## The maximum zone-centre phonon frequency without LO shift and elastic constant C12 of crystals that contain tin from calculation

The calculations used PET-OMat-S as implemented in UPET. They were carried out for 7 crystals that contain tin. The table gives the resulting maximum zone-centre phonon frequency without LO shift and elastic constant C12.

| crystal | structure | max. phonon at Γ, no LO shift (cm⁻¹) | C12 (GPa) |
|---|---|---|---|
| Co3Au3Sn2 | P-6m2 | 215.43 | 104.7 |
| HfGe2Sn | R3m | 204.64 | 41.5 |
| SrSnBi2O6 | Fm-3m | 556.36 | 56.2 |
| HfSi5SnC5 | P3m1 | 956.73 | 87.8 |
| NiCu2Sn | F-43m | 200.18 | 125.2 |
| Cu2SnAsP | P4mm | 217.83 | 35.6 |
| Cd2SnTe2Se | P-3m1 | 138.07 | 32.6 |

A crystal's maximum zone-centre phonon frequency without LO shift gives no clear hint of its elastic constant C12 in this set. NiCu2Sn has the highest elastic constant C12 of the table, 125.2 GPa. Cd2SnTe2Se has the lowest, 32.6 GPa.